Listed below are the maximum shift of a host atom and maximum atomic spin moment of 13 tin vacancies. The numbers come from calculations with PBEsol as the method and the unnamed code as the code.

```
crystal     crystal structure                                      defect  max. shift of a host atom (Å)  max. spin moment of an atom (μB)
ZrHf2Sn3N8                 P1  Sn vacancy (site 3 of 3), cell of 27 atoms                           0.89                              0.58
HfSn3O8                  C222  Sn vacancy (site 1 of 2), cell of 35 atoms                           0.81                              0.55
Mg2GeSnO6                  R3                Sn vacancy, cell of 39 atoms                           0.39                              0.51
Cd2SnO4                  Pbam                Sn vacancy, cell of 27 atoms                           0.32                              0.57
MgZnSn2O6                  R3  Sn vacancy (site 1 of 2), cell of 39 atoms                           0.28                              0.47
Si2SnO6                    C2                Sn vacancy, cell of 35 atoms                           0.28                              0.61
CdSnO3                    R32                Sn vacancy, cell of 29 atoms                           0.27                              0.48
HfSnO4                P-42_1m                Sn vacancy, cell of 47 atoms                           0.25                              0.40
Ba3ZrSn2O9              P-3m1                Sn vacancy, cell of 44 atoms                           0.22                              0.38
GeSn3O8                  C2/m  Sn vacancy (site 2 of 2), cell of 35 atoms                           0.19                              0.48
SiGe3Sn2N8                 Cm  Sn vacancy (4-fold site), cell of 27 atoms                           0.14                              0.59
SnO2                 P4_2/mnm                Sn vacancy, cell of 23 atoms                           0.10                              0.61
EuSn3              Cu3Au type  Sn vacancy (site 2 of 2), cell of 31 atoms                           0.07                              6.73
```

The maximum shift of a host atom and the maximum atomic spin moment show no clear relation in this table.